## Transverse speed of sound, bulk modulus, density and lattice parameter a computed for a set of crystals with the fcc structure

Below are calculated transverse speed of sound, bulk modulus, density and lattice parameter a for 11 crystals with the fcc structure. The method throughout is MACE-MPA-0, and the code is MACE.

| crystal | transverse speed of sound (km/s) | bulk modulus (GPa) | density (g/cm³) | a (Å) |
|---|---|---|---|---|
| Mg | 2.881 | 34.6 | 1.8 | 4.5083 |
| Tc | 2.704 | 270.4 | 11.1 | 3.8877 |
| Pm | 1.762 | 32.5 | 7.0 | 5.1709 |
| Ag | 1.624 | 82.5 | 9.9 | 4.1616 |
| Sn | 1.022 | 50.7 | 7.2 | 4.7900 |
| Al | 3.183 | 81.7 | 2.7 | 4.0388 |
| Co | 3.428 | 206.2 | 9.0 | 3.5197 |
| Rh | 3.515 | 297.6 | 12.1 | 3.8394 |
| Sc | 2.941 | 49.1 | 3.0 | 4.6241 |
| Ru | 4.238 | 321.8 | 12.0 | 3.8291 |
| Hf | 1.511 | 110.1 | 13.3 | 4.4638 |

Of all the entries, Ru has the highest bulk modulus, at 321.8 GPa, and Pm has the lowest, at 32.5 GPa. On the whole, the lattice parameter a goes down as the bulk modulus goes up. Expect some exceptions. For Sn and Mg the rule breaks down. The bulk modulus is 50.7 GPa for Sn and 34.6 GPa for Mg, while the lattice parameter a is 4.7900 Å for Sn and 4.5083 Å for Mg, so the lattice parameter a of Sn is larger.